**Volume per atom, reflectance at 589 nm, density and band gap calculated for crystals that contain arsenic**

Listed below are the volume per atom, reflectance at 589 nm, density and band gap of 6 crystals that contain arsenic. The values were calculated with VASP at the r2SCAN level.

```
crystal     structure  volume per atom (Å³)  reflectance at 589 nm (%)  density (g/cm³)  band gap (eV)
Ba2Cu2AsP       P-6m2                24.238                       40.9            5.796            0.0
ZnBePb2As4      I-42m                25.066                       42.4            6.529            0.0
GaBSbAs          Pmm2                20.556                       37.5            5.598            0.0
Al6AsN5          P31m                11.885                       17.0            3.573            3.5
Mg2HgAs2         P3m1                21.729                       43.8            6.099            0.2
CsMg4AsN2      P4/mmm                20.040                       20.2            3.450            0.9
```

The reflectances at 589 nm range from 17.0 % for Al6AsN5 to 43.8 % for Mg2HgAs2. Crystals with a higher density tend to show a higher reflectance at 589 nm as well. One counterexample is found in ZnBePb2As4, whose density is higher than that of Mg2HgAs2 (6.529 g/cm³ against 6.099 g/cm³) while its reflectance at 589 nm is lower (42.4 % against 43.8 %).